# Summary of distance to the site's neighbours and change in volume per atom for point defects in crystals that contain mercury

This memo collects calculated distance to the site's neighbours and change in volume per atom for 15 point defects in crystals that contain mercury. The calculations were run with PBE in VASP.

| crystal | crystal structure | defect | mean distance to neighbours (Å) | change in volume (%) |
|---|---|---|---|---|
| HgZnTe2 | P3m1 | 16.7% Bi | 3.15 | 1.611 |
| Cd3Hg2Se2S3 | R3m | I-doped, cell of 40 atoms | 3.01 | 2.794 |
| NaLiHg | P-6m2 | In-doped, cell of 36 atoms | 3.00 | 0.908 |
| Cd5HgTe3S3 | P3m1 | 16.7% Bi | 2.97 | 0.333 |
| MgHgS2 | R3m | Cl-doped, cell of 28 atoms | 2.87 | 2.923 |
| Hg2PI | R3m | 14.3% Se | 2.81 | 1.583 |
| HgTe | zinc blende | 12.5% Sb | 2.77 | −0.787 |
| Zn4HgTe5 | R3m | 8.33% Al | 2.71 | 1.500 |
| CdHgS2 | P3m1 | Se-doped, cell of 36 atoms | 2.68 | 0.747 |
| Hg4Pt | Im-3m | 12.5% Mg | 2.65 | −1.765 |
| Cd3HgTe4 | R3m | 6.25% As | 2.63 | −1.547 |
| ZnHg4Se5 | R3m | 25% Au | 2.60 | −3.580 |
| Be3HgS4 | Cm | 8.33% Ga | 2.45 | 3.060 |
| Mg2Hg2SeS3 | P3m1 | 25% Al | 2.43 | −2.188 |
| HgWTeO6 | P-42_1m | V-doped, cell of 36 atoms | 1.83 | 4.293 |

At the upper end of the change in volume per atom values is V-doped HgWTeO6, with 4.293 %. At the lower end is ZnHg4Se5 with 25% Au, with −3.580 %. In this table, the change in volume per atom and the distance to the site's neighbours show no clear relation to each other. Of the crystals in the table, 3 contain selenium. Their mean change in volume per atom is −0.991 %, while the remaining crystals average 1.072 %.